**The work function and density of states near the Fermi level of films with (111) faces that contain platinum, as calculated**

All values in the table come from PBEsol calculations in Quantum ESPRESSO, and they cover the work function and density of states near the Fermi level of 9 films with (111) faces that contain platinum.

| crystal | crystal structure | film | work function (eV) | DOS within 0.2 eV of the Fermi level (states/eV per atom) |
|---|---|---|---|---|
| Fe3Pt(111) | Cu3Au type | 8.5 Å | 5.02 | 1.168 |
| Ag2Pt3Sn4(111) | – | 11 Å, Ag at the surface | 4.39 | 0.385 |
| Al2Pt(111) | antifluorite | 3.4 Å | 4.38 | 0.548 |
| Mn2Ni3Pt3(111) | – | 8 Å, Pt at the surface | 5.46 | 2.169 |
| Pt(111) | – | 14 Å, Pt at the surface | 5.86 | 1.862 |
| PtRu3(111) | Cu3Au type | 8.8 Å | 5.30 | 1.322 |
| Ag3Pt(111) | Cu3Au type | 9.3 Å | 4.94 | 0.281 |
| CuPt2(111) | – | 14 Å, Cu at the surface | 4.88 | 1.164 |
| ZnPt3(111) | Cu3Au type | 6.7 Å | 5.31 | 0.988 |

The largest work function belongs to Pt(111) (5.86 eV), while Al2Pt(111) has the smallest (4.38 eV). On the whole, the density of states near the Fermi level rises with the work function in this table. Ag3Pt(111) doesn't follow this. Its work function is larger than that of Al2Pt(111) (4.94 eV against 4.38 eV), yet its density of states near the Fermi level, 0.281 states/eV per atom, is lower than the 0.548 states/eV per atom of Al2Pt(111).